We calculated the Fermi velocity and density of 11 crystals that contain silver with r2SCAN as implemented in VASP, and the values are collected in the table. The mean atomic mass in the table was obtained from the chemical formula and was not a result of the calculations.

| crystal | structure | mean Fermi velocity (×10⁵ m/s) | mean atomic mass (u) | density (g/cm³) |
|---|---|---|---|---|
| TaAgW2 | Cmm2 | 5.06 | 164.12 | 16.3 |
| AgPt | R-3m | 8.86 | 151.48 | 15.7 |
| AgPt | CsCl type | 3.27 | 151.48 | 15.5 |
| Ag3Pd | P-6m2 | 9.27 | 107.51 | 10.7 |
| AgMo3 | Cu3Au type | 6.77 | 98.93 | 10.4 |
| CdAg | Fd-3m | 15.26 | 110.14 | 9.7 |
| InCuAg | I4mm | 12.63 | 95.41 | 9.4 |
| LiInAg2 | Heusler | 13.02 | 84.38 | 7.9 |
| TlAgTe2 | I-4m2 | 8.47 | 141.86 | 7.9 |
| Ag2P | P6/mmm | 7.84 | 82.24 | 7.8 |
| MnAgSi | half-Heusler | 9.33 | 63.63 | 5.9 |

When the crystals were compared pairwise, the one with the higher mean atomic mass usually also had the higher density. An exception was TlAgTe2, whose mean atomic mass of 141.86 u exceeded the 98.93 u of AgMo3, while its density of 7.9 g/cm³ was lower than the 10.4 g/cm³ of AgMo3. Although the atoms of TlAgTe2 are heavier, it is the less dense of the two because they take up more room, with a volume per atom of 30.0 Å³ against 15.8 Å³ for AgMo3. The density ranged from 5.9 g/cm³ for MnAgSi to 16.3 g/cm³ for TaAgW2.